# Work function and density of states near the Fermi level of films that contain nickel

Calculated values (r2SCAN, VASP 6.6.1) of the work function and density of states near the Fermi level for 17 films that contain nickel follow. Structures had been relaxed with LDA before these calculations.

\begin{tabular}{lrrrr}
\hline
crystal & crystal structure & film & work function (eV) & DOS within 0.2 eV of the Fermi level (states/eV per atom) \\
\hline
NiSnSb2(11-20) & R3m & 8.3 Å & 4.547 & 0.467 \\
NiMo2B2(010) & Immm & 9.0 Å & 5.150 & 0.433 \\
LaNiBN(100) & P4/nmm & 7.4 Å & 2.930 & 0.416 \\
VNi2(001) & Immm & 3.7 Å & 5.049 & 1.906 \\
Fe2Ni3(100) & C2/m & 7.1 Å & 4.336 & 0.896 \\
Al6NiRu(11-20) & P-6m2 & 6.3 Å & 4.533 & 0.287 \\
NiCu(001) & – & 8 Å, Cu at the surface & 4.668 & 1.157 \\
LuNi2B2C(100) & I4/mmm & 3.4 Å & 4.604 & 0.481 \\
CoNiSi2(010) & Pmn2\_1 & 5.1 Å & 5.013 & 0.850 \\
Ni2SiGe(100) & – & 9 Å, Ge at the surface & 4.706 & 0.321 \\
Ni3Sn2Sb2(110) & C2/m & 11.3 Å & 4.469 & 0.324 \\
Fe2CoNi(110) & P4/mmm & 6.0 Å & 4.899 & 0.639 \\
Sc2Ni2Sn(100) & P4/mbm & 10.5 Å & 3.168 & 0.504 \\
CdNiPt2(010) & C2/m & 5.5 Å & 4.664 & 1.532 \\
Co3Ni2Si10(100) & C2/m & 10.8 Å & 5.025 & 0.347 \\
Ni2PdPtSi2(11-20) & P3m1 & 7.7 Å & 4.850 & 0.481 \\
NiCu4(100) & C2/m & 7.1 Å & 4.621 & 0.486 \\
\hline
\end{tabular}

Of all entries, VNi2(001) has the highest density of states near the Fermi level, at 1.906 states/eV per atom, and Al6NiRu(11-20) the lowest, at 0.287 states/eV per atom. Knowing the work function of a crystal in this table says little about its density of states near the Fermi level. Ni2SiGe(100) and CdNiPt2(010) have nearly the same work function (4.706 eV and 4.664 eV) but clearly different density of states near the Fermi level (0.321 states/eV per atom and 1.532 states/eV per atom).